For 12 crystals that contain tin, the volume per atom, formation energy and density were calculated with rev-vdW-DF2, using VASP, and the results are collected in the following table. The mean atomic mass is included for reference. It is derived from the formula, not from the calculations.

| crystal | mean atomic mass (u) | volume per atom (Å³) | formation energy (eV/atom) | density (g/cm³) |
|---|---|---|---|---|
| NbSnPbC (P3m1) | 108 | 21.9 | 0.29 | 8.16 |
| ReSnTe2S2 (Pmn2_1) | 104 | 24.6 | −0.15 | 7.02 |
| Mo3SnSe8 (Pmm2) | 87 | 22.0 | −0.41 | 6.54 |
| GeSn4C3 (R3m) | 73 | 19.0 | 0.75 | 6.37 |
| GeSn3C2 (P6_3mc) | 75 | 20.1 | 0.73 | 6.23 |
| Ge4SnTe4Se (R3m) | 100 | 27.6 | −0.17 | 6.01 |
| Ge2Sn6Te2Se5S (Pm) | 96 | 27.3 | −0.36 | 5.84 |
| GeSnSb2Se5 (R3m) | 92 | 26.8 | −0.29 | 5.71 |
| Sn2SeS (P2_1/m) | 87 | 26.0 | −0.53 | 5.57 |
| Sn5Se6S4 (P-3m1) | 80 | 24.9 | −0.40 | 5.31 |
| Mg2CdSn5O8 (Pm) | 55 | 17.6 | −1.65 | 5.22 |
| CdSnTeSe (P-6m2) | 109 | 36.6 | −0.23 | 4.96 |

On the whole, the crystals with the larger volume per atom are also those with the higher mean atomic mass. An exception is GeSnSb2Se5. Its volume per atom of 26.8 Å³ exceeds the 21.9 Å³ of NbSnPbC, but its mean atomic mass, 92 u, is lower than that of NbSnPbC, 108 u.

The volume per atom of ReSnTe2S2, 24.6 Å³, lies close to that of Sn5Se6S4, 24.9 Å³. The mean atomic mass, however, is 104 u for ReSnTe2S2 and 80 u for Sn5Se6S4. The volume per atom ranges from 17.6 Å³ for Mg2CdSn5O8 to 36.6 Å³ for CdSnTeSe. For the 4 crystals that contain tellurium, the volume per atom averages 29.0 Å³, against 22.3 Å³ for the other crystals. Calculations of this kind do not show whether all of these crystals can be made, and some of them exist only on paper.